Minimum direct gap and mean nearest-neighbour distance for a set of crystals that contain silicon

This table holds calculated minimum direct gap and mean nearest-neighbour distance for 15 crystals that contain silicon. The calculations were done in CP2K at the optB88-vdW level.

```
crystal	structure	minimum direct gap (eV)	mean nearest-neighbour distance (Å)
Si2GeN4	P2_1/m	3.656	1.7547
SiO2	C222_1	5.542	1.6182
SiC	R-3m	2.174	1.7732
SiO2	Fd-3m	6.186	1.6115
ZrHfSi2O8	I-4m2	4.984	1.7160
SrCaSi	Pnma	0.468	3.0996
SiS2	Ibam	2.900	2.1487
SiCN2	Pmn2_1	2.418	1.5506
SnSiO4	Cc	3.326	1.6765
LiInSi	half-Heusler	0.244	2.7295
Hf3SiO8	Immm	2.782	1.9191
ZrHfSi2O8	Pmmm	1.963	1.9043
Si3Sn	Fmm2	0.407	2.4337
Si2SnN4	P2_1/m	2.388	1.7781
ZrSi2N4	P2_1/m	1.858	1.7886
```

The largest minimum direct gap in the table belongs to SiO2 (Fd-3m), at 6.186 eV. The smallest belongs to LiInSi, at 0.244 eV. On the whole, a larger minimum direct gap goes together with a smaller mean nearest-neighbour distance in this table. Compare Si2GeN4 with SiCN2. The minimum direct gap of Si2GeN4 is larger (3.656 eV against 2.418 eV), while its mean nearest-neighbour distance is larger (1.7547 Å against 1.5506 Å), contrary to the tendency. Averaged over the 6 crystals that contain oxygen, the minimum direct gap is 4.130 eV. The remaining crystals give a mean of 1.835 eV.